### Calculated mean nearest-neighbour distance, formation energy, elastic constant C13 and elastic constant C12 of crystals that contain phosphorus

The table below lists the mean nearest-neighbour distance, formation energy, elastic constant C13 and elastic constant C12 of 11 crystals that contain phosphorus, as calculated with PET-OMat-S in UPET.

```
crystal,structure,mean nearest-neighbour distance (Å),formation energy (eV/atom),C13 (GPa),C12 (GPa)
Sr2AgAuP2,P-6m2,2.7929,-0.8419,31,50
Ca3Au3Sb2P,P-6,2.8278,-0.7702,47,48
ScAlP2,R3m,2.4332,-0.7356,49,45
Ca3Ag3SbP2,P-6,2.8296,-0.7078,36,39
Ba2Pd4Bi3P,P4mm,2.8421,-0.5584,40,21
AlGa2P2N,P3m1,2.1539,-0.3730,45,57
Mn3Pd3AsP2,P-6,2.4426,-0.3508,59,110
Ga5Sb2As2P,R3m,2.5026,-0.2245,26,31
Fe2PI,R-3m,2.4080,-0.0085,-4,27
GaBiAsP,P3m1,2.5562,-0.0032,14,25
Cu2PbPN,P4/mmm,2.2528,0.4803,43,108
```

Crystals with a higher elastic constant C12 mostly have a higher elastic constant C13 as well. This does not hold for Ga5Sb2As2P and Ba2Pd4Bi3P. The elastic constant C12 of Ga5Sb2As2P is higher (31 GPa against 21 GPa), but its elastic constant C13 is lower (26 GPa against 40 GPa).